## Table of band gap and effective hole mass for crystals of three elements

The table lists 10 crystals of three elements. For each one it gives the band gap and effective hole mass. All values were calculated with LAK in VASP. We did not relax the structures with the same method. The relaxation was done before, with rev-vdW-DF2.

```
crystal	structure	band gap (eV)	hole mass (mₑ)
GeSb2S4	R3m	0.30	0.362
Ge8Se7S	Pm	1.03	0.372
Ge3SnS4	Pm	1.29	0.493
TiPtS4	P2/m	0.79	0.600
W3Se2S4	Cm	1.16	0.708
WMo3S8	P-6m2	1.02	0.766
WMo3Se8	P-6m2	1.02	0.991
CdPSe3	R-3	2.00	1.013
MgGeO2	P4mm	1.86	1.614
ScB5N6	Cm	3.64	2.140
```

Of all crystals in the table, ScB5N6 has the largest effective hole mass (2.140 mₑ). GeSb2S4 has the smallest effective hole mass (0.362 mₑ). Compare the band gap and effective hole mass columns. Mostly, where the band gap is larger, the effective hole mass is larger too. The trend is not strict. For Ge3SnS4 the band gap is 1.29 eV, for WMo3Se8 it is 1.02 eV. So Ge3SnS4 has the larger band gap. But the effective hole mass of Ge3SnS4 (0.493 mₑ) is smaller than that of WMo3Se8 (0.991 mₑ). The mean effective hole mass is 0.550 mₑ for the 6 crystals that contain sulfur. It is 1.440 mₑ for the remaining crystals.